For 7 films with (11-20) faces that contain tellurium, the electron affinity, ionisation energy and band gap were calculated with PBEsol using GPAW, and the results are collected in the table.

| crystal | crystal structure | film | electron affinity (eV) | ionisation energy (eV) | band gap (eV) |
|---|---|---|---|---|---|
| HgZnTe2(11-20) | R3m | 6.7 Å | 4.0 | 5.09 | 1.123 |
| Zn2HgTe2Se(11-20) | P3m1 | 8.6 Å | 3.9 | 5.23 | 1.280 |
| Zn2CdTe2Se(11-20) | P3m1 | 4.3 Å | 3.3 | 5.55 | 2.266 |
| NaSbTe2(11-20) | R-3m | 6.5 Å | 4.2 | 4.37 | 0.174 |
| Cd2TeS(11-20) | P3m1 | 6.5 Å | 3.9 | 5.65 | 1.765 |
| Cd2TeSe(11-20) | R3m | 6.7 Å | 4.0 | 5.41 | 1.427 |
| Al2TeC(11-20) | R3m | 12.7 Å | 4.1 | 4.51 | 0.386 |

The band gap and the ionisation energy mostly rose together: crystals with a larger band gap generally showed a higher ionisation energy. Comparing Zn2CdTe2Se(11-20) with Cd2TeS(11-20) went against the tendency: the band gap of Zn2CdTe2Se(11-20) was larger (2.266 eV against 1.765 eV), yet its ionisation energy was lower (5.55 eV against 5.65 eV).